### Crystals that contain manganese, calculated mean nearest-neighbour distance, Debye temperature, formation energy and Poisson's ratio

The mean nearest-neighbour distance, Debye temperature, formation energy and Poisson's ratio shown here for 15 crystals that contain manganese are calculated values. UPET 0.3.1 was used, with PET-OMat-S as the method.

| crystal | structure | mean nearest-neighbour distance (Å) | elastic Debye temperature (K) | formation energy (eV/atom) | Poisson's ratio |
|---|---|---|---|---|---|
| SrTiMnSe4 | Imma | 2.61 | 226.11 | -1.0180 | 0.32 |
| MnCdSe2 | Cm | 2.58 | 179.57 | -0.5103 | 0.37 |
| Mn4Fe7RhSi4 | P-43m | 2.41 | 578.27 | -0.3693 | 0.31 |
| MnFeB | P4/mbm | 2.13 | 655.40 | -0.3399 | 0.20 |
| MnAl | P4/mmm | 2.62 | 587.16 | -0.3040 | 0.23 |
| MgMn3Te4 | P-43m | 2.77 | 169.30 | -0.2893 | 0.36 |
| MnAl2Si | P6_3/mmc | 2.46 | 516.21 | -0.2796 | 0.32 |
| Mn3NiPdPt | Pmm2 | 2.63 | 280.52 | -0.1966 | 0.34 |
| MnIr5 | Cmmm | 2.70 | 414.85 | -0.1140 | 0.19 |
| MnFe2Ni6Pd3 | Pmm2 | 2.58 | 415.84 | -0.0865 | 0.29 |
| Mn6Co2CN | P4/mmm | 2.05 | 424.36 | -0.0764 | 0.28 |
| MnFe2Pt | P-6m2 | 2.54 | 386.35 | 0.0303 | 0.38 |
| MnFeCoNi | Pmmn | 2.44 | 374.24 | 0.0439 | 0.35 |
| Mn2Fe5Co | C2/m | 2.44 | 468.50 | 0.0479 | 0.26 |
| Mn2Fe2CoNi | P4mm | 2.46 | 402.16 | 0.0584 | 0.25 |

Crystals with a higher Poisson's ratio tend to have a lower Debye temperature. Mn4Fe7RhSi4 and MnIr5 go against this. Although the Poisson's ratio of Mn4Fe7RhSi4 (0.31) is higher than that of MnIr5 (0.19), a higher Debye temperature is obtained for Mn4Fe7RhSi4: 578.27 K against 414.85 K.

Likewise, MnAl2Si is found to have a higher Poisson's ratio than Mn2Fe2CoNi (0.32 and 0.25, respectively), yet a Debye temperature that is higher (516.21 K and 402.16 K). The Debye temperature of MnFeB, 655.40 K, is the highest value in the table. At the other end, 169.30 K is obtained for MgMn3Te4.